For 9 films that contain tantalum, the work function and surface energy were calculated with PBEsol in Quantum ESPRESSO, and the results are collected in the table.

```
crystal	crystal structure	film	work function (eV)	surface energy (J/m²)
Ta4WC5(010)	Immm	6.6 Å	3.63	1.779
TaMoN2(10-10)	P-3m1	5.0 Å	4.67	2.194
HfTa3(010)	Cmmm	9.5 Å	4.51	2.249
TaAs(11-20)	WC type	10.1 Å	4.30	2.275
Ta2AsP(100)	Imm2	6.7 Å	4.82	2.668
TaWMo(010)	Amm2	9.0 Å	4.74	3.198
HfTaSi(010)	Ima2	12.6 Å	3.52	3.204
Ta2W2CN3(100)	Imm2	5.8 Å	4.58	3.236
TaNb2N3(10-10)	R32	5.9 Å	4.13	3.249
```

The surface energy does not follow the work function in any clear way for these crystals.